This table gives 11 bromine-doped crystals with their distance to the site's neighbours and maximum gap near the Fermi level, calculated in GPAW with PBEsol.

\begin{tabular}{lrrrr}
\hline
crystal & crystal structure & defect & mean distance to neighbours (Å) & max. gap near the Fermi level (eV) \\
\hline
GeTe & R3m & Br-doped, +1.6\% biaxial strain in the (0001) plane, cell of 32 atoms & 3.06 & 0.208 \\
ZnTe & wurtzite & Br-doped, cell of 36 atoms & 2.72 & 1.098 \\
Cu3TeS3Cl & R3m & Br-doped, cell of 32 atoms & 2.56 & 0.759 \\
CsKHCl & P4mm & Br-doped, cell of 32 atoms & 3.31 & 2.866 \\
WS2 & – & Br-doped, sheet, cell of 36 atoms & 2.64 & 1.675 \\
BaI2 & P-62m & Br-doped, cell of 27 atoms & 3.29 & 2.809 \\
GeSb2Te3Se & – & Br-doped, sheet, cell of 28 atoms & 2.89 & 0.695 \\
W2MoSe3S3 & – & Br-doped, sheet, cell of 27 atoms & 2.66 & 1.304 \\
LiGaS2 & P-3m1 & Br-doped, cell of 36 atoms & 2.73 & 1.398 \\
MgIn2S4 & spinel & Br-doped, cell of 28 atoms & 2.88 & 1.558 \\
ZnS & R3m & Br-doped, −1\% biaxial strain in the (111) plane, cell of 32 atoms & 2.61 & 1.944 \\
\hline
\end{tabular}

Br-doped CsKHCl has the largest distance to the site's neighbours at 3.31 Å. Br-doped Cu3TeS3Cl has the smallest distance to the site's neighbours at 2.56 Å. No clear relation between distance to the site's neighbours and maximum gap near the Fermi level shows in this table.